For 18 crystals of three elements, the Poisson's ratio and elastic constant C13 were calculated with PBEsol using the unnamed plane-wave code, and the results are collected in the following table.

| crystal | structure | Poisson's ratio | C13 (GPa) |
|---|---|---|---|
| MgHg3S4 | P3m1 | 0.38 | 43.0 |
| Ni5GeAs | P4/mmm | 0.35 | 179.1 |
| NbPt2Mo5 | P-4m2 | 0.34 | 160.4 |
| VCo2Si2 | I4/mmm | 0.32 | 147.9 |
| GaIn3N4 | R3m | 0.32 | 86.1 |
| Rb2PdC2 | P-3m1 | 0.31 | 10.2 |
| Ta2NbP3 | P-3m1 | 0.31 | 163.6 |
| In5BN6 | P31m | 0.31 | 101.4 |
| Ti2Si3C5 | P3m1 | 0.30 | 115.6 |
| ThMn2Ge2 | I4/mmm | 0.30 | 102.5 |
| AlInP2 | P3m1 | 0.29 | 41.0 |
| TiAlCo2 | P4/mmm | 0.29 | 146.0 |
| TaRh6Mo | P-6m2 | 0.28 | 180.4 |
| Al3NiPt | P3m1 | 0.27 | 88.2 |
| ScNiGe | P-62m | 0.27 | 102.8 |
| Ga3AlAs4 | P-4m2 | 0.25 | 50.7 |
| Lu3Sb2S | P-3m1 | 0.25 | 59.7 |
| Ta3Nb2N5 | P-6m2 | 0.22 | 154.6 |

The elastic constant C13 ranges from 10.2 GPa for Rb2PdC2 to 180.4 GPa for TaRh6Mo. Here the elastic constant C13 varies without any evident dependence on the Poisson's ratio. Taking the 3 crystals that contain tantalum as one group, their mean elastic constant C13 comes to 166.2 GPa, against 95.6 GPa for all other crystals in the table.